**Crystals that contain oxygen: maximum atomic spin moment and minimum direct gap**

For 7 crystals that contain oxygen, the table lists maximum atomic spin moment and minimum direct gap as calculated at the AM05 level in SIESTA. Structural relaxation was done separately, with PBEsol, before these runs. Unlike the other columns, the mean atomic mass is fixed by the formula.

| crystal | structure | mean atomic mass (u) | max. spin moment of an atom (μB) | minimum direct gap (eV) |
|---|---|---|---|---|
| ZrMnO3 | R-3 | 38.83 | 4.375 | 2.0 |
| MnGeO3 | R-3 | 35.11 | 4.362 | 1.2 |
| TiMnO3 | R-3 | 30.16 | 4.178 | 1.3 |
| InFeO3 | R32 | 43.73 | 3.785 | 0.8 |
| ScFeO3 | R32 | 29.76 | 3.709 | 0.9 |
| GaFeO3 | R32 | 34.71 | 3.693 | 0.8 |
| MnCrCdO4 | C2/c | 40.48 | 3.555 | 0.5 |

The maximum atomic spin moment ranges from 3.555 μB for MnCrCdO4 to 4.375 μB for ZrMnO3. Crystals with a larger maximum atomic spin moment mostly have a larger minimum direct gap as well. The tendency does not hold for MnGeO3 and TiMnO3. Although MnGeO3 has the larger maximum atomic spin moment, 4.362 μB compared with 4.178 μB, its minimum direct gap of 1.2 eV is smaller than the 1.3 eV of TiMnO3. Taking only the 4 crystals that contain manganese, the mean maximum atomic spin moment is 4.117 μB, compared with 3.729 μB for all other entries.